## Calculated band gap, ionisation energy and electron affinity of films with (100) faces

Listed below are band gap, ionisation energy and electron affinity for 6 films with (100) faces. None of the values is measured, since all come from HSE06 calculations in the unnamed plane-wave code. The geometries used here come from an earlier relaxation with r2SCAN.

| crystal | crystal structure | film | band gap (eV) | ionisation energy (eV) | electron affinity (eV) |
|---|---|---|---|---|---|
| CuSbS2(100) | Pnma | 15.0 Å | 0.9 | 5.620 | 4.7 |
| In2AgAsSe2(100) | I-4m2 | 4.3 Å | 1.1 | 5.097 | 4.0 |
| Ag2S3(100) | Fdd2 | 15.0 Å | 1.8 | 5.881 | 4.1 |
| Cu2GeS3(100) | Imm2 | 3.7 Å | 1.9 | 5.655 | 3.7 |
| ZrTiO4(100) | Pmma | 7.8 Å | 4.0 | 7.672 | 3.7 |
| KLaTiO4(100) | P4/nmm | 9.5 Å | 4.2 | 5.302 | 1.1 |

The band gap ranges from 0.9 eV for CuSbS2(100) to 4.2 eV for KLaTiO4(100). In most cases, a larger band gap goes with a smaller electron affinity. A counterexample is found in Ag2S3(100) and In2AgAsSe2(100). With 1.8 eV against 1.1 eV, Ag2S3(100) has the larger band gap. With 4.1 eV against 4.0 eV, its electron affinity is still larger than that of In2AgAsSe2(100).